Calculated surface energy and mean nearest-neighbour distance of films with (100) faces that contain molybdenum

The table lists the surface energy and mean nearest-neighbour distance of 19 films with (100) faces that contain molybdenum, calculated with EAM in LAMMPS.

```
crystal        crystal structure    film  surface energy (J/m²)  mean nearest-neighbour distance (Å)
Ni3Mo(100)                  Pmmn   4.2 Å                   1.64                                 2.46
CoNiCuMo(100)              I-4m2   5.4 Å                   1.80                                 2.50
NiMo(100)                 P4/nmm  11.0 Å                   2.18                                 2.55
W2Mo5(100)                  C2/m   4.7 Å                   3.18                                 2.62
TiMo5(100)                  P2/m   5.5 Å                   2.58                                 2.66
WMo5(100)                   P2/m   8.2 Å                   2.83                                 2.66
WMo6(100)                   C2/m   9.0 Å                   2.51                                 2.67
W4Mo(100)                   C2/m   6.4 Å                   3.10                                 2.68
WMo4(100)                   C2/m   6.5 Å                   2.45                                 2.68
TaW2Mo2(100)                C2/m  12.9 Å                   2.92                                 2.70
W2Mo3(100)                  C2/m  19.4 Å                   2.54                                 2.71
Ti2Mo5(100)                 C2/m   9.8 Å                   1.94                                 2.71
WMo2(100)                   Fmmm   6.3 Å                   2.66                                 2.72
TiMo8(100)                I4/mmm   9.4 Å                   2.54                                 2.72
WMo(100)                    Cmmm   7.8 Å                   2.77                                 2.72
W5Mo2(100)                  Fmmm   7.9 Å                   2.84                                 2.72
WMo8(100)                 I4/mmm   9.4 Å                   2.43                                 2.72
TaMo2(100)                  Fmmm   9.5 Å                   2.47                                 2.73
TiMo(100)                   Cmmm   6.4 Å                   2.02                                 2.76
```

Among the crystals listed, TiMo(100) has the largest mean nearest-neighbour distance, at 2.76 Å, and Ni3Mo(100) the smallest mean nearest-neighbour distance, at 2.46 Å. Across the table, the mean nearest-neighbour distance and the surface energy vary without a recognizable connection.